Computed substitution energy, change in volume per atom and maximum gap near the Fermi level of point defects in crystals that contain antimony

Listed are 10 point defects in crystals that contain antimony with their substitution energy, change in volume per atom and maximum gap near the Fermi level, as calculated in the unnamed code with r2SCAN+D3(BJ).

```
crystal       crystal structure                                                                defect  substitution energy (eV)  change in volume (%)  max. gap near the Fermi level (eV)
Bi3SbTe5Se                  R3m                                             I-doped, cell of 40 atoms                      0.39                  2.10                               0.500
Sb2TeSe2                    R3m                                            Cl-doped, cell of 35 atoms                     -0.18                  1.24                               0.526
CuSbS2                     Pnma                                            Pd-doped, cell of 32 atoms                      0.96                  0.78                               0.747
Mg3BiSb                    P3m1  In-doped, −0.8% biaxial strain in the (0001) plane, cell of 30 atoms                      1.11                  0.73                               0.306
SbAs3Te6                 P2_1/m                                             P-doped, cell of 40 atoms                      0.42                 -0.21                               0.423
Al2In2Sb3As                  Pm                                             P-doped, cell of 32 atoms                      0.04                 -0.65                               0.573
Bi3SbTe3Se3                  Cm                                            Sn-doped, cell of 30 atoms                      0.26                 -1.08                               0.410
Sb2Te3                     R-3m                                            Cr-doped, cell of 35 atoms                     -0.65                 -1.36                               0.221
Bi2Sb2Te3Se3                R3m                                            As-doped, cell of 40 atoms                      0.90                 -1.83                               0.216
Sb2AsS2                    C2/m                                             C-doped, cell of 30 atoms                      3.21                 -1.84                               0.269
```

The change in volume per atom ranged from -1.84 % for C-doped Sb2AsS2 to 2.10 % for I-doped Bi3SbTe5Se. On the whole, a larger maximum gap near the Fermi level went with a larger change in volume per atom in this table. Against this tendency, Pd-doped CuSbS2 had a larger maximum gap near the Fermi level than I-doped Bi3SbTe5Se (0.747 eV and 0.500 eV) but a smaller change in volume per atom (0.78 % and 2.10 %). Only neutral defects were considered. Their energies assume exchange of atoms with the pure elements.